Band gap, formation energy and volume per atom of crystals of space group I-4, calculated values

For this sheet I ran r2SCAN calculations in GPAW 26.7.0 on 14 crystals of space group I-4. The table gives the resulting band gap, formation energy and volume per atom. The mean atomic mass is not a result of my calculations. It follows directly from the formula.

```
crystal,mean atomic mass (u),band gap (eV),formation energy (eV/atom),volume per atom (Å³)
NaAl2AgTe4,86.9,2.017,-0.6179,32.38
ZnAu2GeTe4,130.3,0.000,-0.1717,29.77
MgHgPb2As4,117.4,0.000,-0.1126,29.64
ZnIn2Se4,87.3,1.495,-0.7595,27.30
AlGaAg2Se4,78.5,1.272,-0.6378,24.79
CdCu2SnSe4,84.3,0.000,-0.4484,24.60
Ga2CuAuSe4,89.5,0.153,-0.4796,23.29
ZnCu2GeSe4,72.6,0.306,-0.4432,21.82
Ga4InP5,54.9,1.963,-0.4760,21.49
ZnCu2PbS4,66.0,0.000,-0.4996,20.66
Cu2ZnSnS4,54.9,0.489,-0.5968,19.86
HfZnCu2S4,62.4,1.533,-0.9687,19.80
BaWMoPbO8,62.7,3.907,-2.4264,15.90
CaZrTiPbO6,48.2,2.896,-3.0266,12.63
```

Crystals with a higher mean atomic mass mostly have a larger volume per atom as well. I note an exception in BaWMoPbO8 and Ga4InP5: BaWMoPbO8 has the higher mean atomic mass (62.7 u, against 54.9 u for Ga4InP5), while its volume per atom of 15.90 Å³ is smaller than the 21.49 Å³ of Ga4InP5.

A further exception is MgHgPb2As4 against NaAl2AgTe4: MgHgPb2As4 has the higher mean atomic mass (117.4 u versus 86.9 u), but its volume per atom is smaller, at 29.64 Å³ compared with 32.38 Å³. Among these crystals, the volume per atom of NaAl2AgTe4 is largest, at 32.38 Å³, while that of CaZrTiPbO6 is smallest, at 12.63 Å³. Of the crystals in the table, 4 contain lead. Their mean volume per atom is 19.71 Å³, against 24.51 Å³ for the remaining ones.